### Calculated substitution energy and maximum gap near the Fermi level of selenium-doped crystals that contain nitrogen

This table gives calculated values, not measured ones: the substitution energy and maximum gap near the Fermi level of 6 selenium-doped crystals that contain nitrogen, obtained with PBEsol in GPAW 26.7.0.

```json
[
  {"crystal": "BC2N", "crystal structure": "Pmm2", "defect": "Se-doped, cell of 32 atoms", "substitution energy (eV)": 12.601, "max. gap near the Fermi level (eV)": 0.245},
  {"crystal": "Ca3SbN", "crystal structure": "Pm-3m", "defect": "Se-doped, cell of 35 atoms", "substitution energy (eV)": -0.168, "max. gap near the Fermi level (eV)": 0.497},
  {"crystal": "CuCSN", "crystal structure": "P6_3mc", "defect": "Se-doped, cell of 32 atoms", "substitution energy (eV)": 3.134, "max. gap near the Fermi level (eV)": 1.057},
  {"crystal": "ZrNCl", "crystal structure": "–", "defect": "Se-doped, sheet, cell of 24 atoms", "substitution energy (eV)": 2.935, "max. gap near the Fermi level (eV)": 1.590},
  {"crystal": "BN", "crystal structure": "–", "defect": "Se-doped, sheet, cell of 32 atoms", "substitution energy (eV)": 5.584, "max. gap near the Fermi level (eV)": 2.740},
  {"crystal": "AlN", "crystal structure": "rock salt", "defect": "Se-doped, cell of 32 atoms", "substitution energy (eV)": 8.551, "max. gap near the Fermi level (eV)": 2.979}
]
```

The substitution energy ranges from -0.168 eV for Se-doped Ca3SbN to 12.601 eV for Se-doped BC2N. We find no clear link between the maximum gap near the Fermi level and the substitution energy in this set.

The report treats the defects as neutral and takes the pure elements as the source and sink of exchanged atoms.